This table collects our MACE-MPA-0 results for the change in volume per atom and distance to the site's neighbours of 10 point defects in crystals that contain sulfur. We run all calculations in MACE.

| crystal | crystal structure | defect | change in volume (%) | mean distance to neighbours (Å) |
|---|---|---|---|---|
| NbTl3S4 | I-43m | 8.33% Hg | 1.272 | 3.396 |
| KCrS2 | R-3m | Na-doped, cell of 28 atoms | -1.293 | 3.045 |
| HgS | zinc blende | Pb-doped, cell of 32 atoms | 1.757 | 2.811 |
| Zn4Cd2Te3S3 | Cm | In-doped, cell of 36 atoms | -0.091 | 2.663 |
| Sn4Se3S5 | R3m | 12.5% Sb | 0.142 | 2.661 |
| Al2S3 | R-3c | Cl-doped, cell of 30 atoms | 0.492 | 2.628 |
| GaCuS2 | I-42d | 10% Hg | 1.540 | 2.549 |
| Ga4GeS8 | C2/m | As-doped, cell of 39 atoms | 2.863 | 2.495 |
| FeS2 | Pnnm | Rh-doped, cell of 24 atoms | 2.346 | 2.333 |
| MgS | P6_3mc | N-doped, cell of 48 atoms | -2.031 | 2.077 |

Sorting by distance to the site's neighbours leaves the change in volume per atom without a clear pattern. As-doped Ga4GeS8 has the largest change in volume per atom in the table, 2.863 %, and N-doped MgS has the smallest change in volume per atom, -2.031 %.